Calculated band gaps of crystals of space group R-3m that contain sulfur

We calculated the band gaps for 7 crystals of space group R-3m that contain sulfur and collected the results in the table below. The method was LDA (VWN), and the program was FLEUR. Before these calculations, the crystal structures had been relaxed with PBEsol. We did not calculate the mean atomic mass. It came straight from the formula of each crystal.

| crystal | band gap (eV) | mean atomic mass (u) |
|---|---|---|
| NaLaS2 | 2.42 | 57 |
| KLaS2 | 2.47 | 61 |
| RbLaS2 | 2.44 | 72 |
| Co3PtSnS2 | 0.00 | 79 |
| CsLaS2 | 2.27 | 84 |
| CsTmS2 | 0.00 | 91 |
| InTlS2 | 0.31 | 96 |

For the series NaLaS2 2.42 eV, KLaS2 2.47 eV, RbLaS2 2.44 eV, CsLaS2 2.27 eV, we replaced one element by the next one down its group. The band gap changed direction along the way. When we sorted the crystals by band gap, the mean atomic mass mostly went the other way: where the band gap was larger, the mean atomic mass was usually lower. The trend breaks for InTlS2 and Co3PtSnS2. Although the band gap of InTlS2 is larger (0.31 eV, compared with 0.00 eV for Co3PtSnS2), the mean atomic mass of InTlS2 is higher (96 u, compared with 79 u).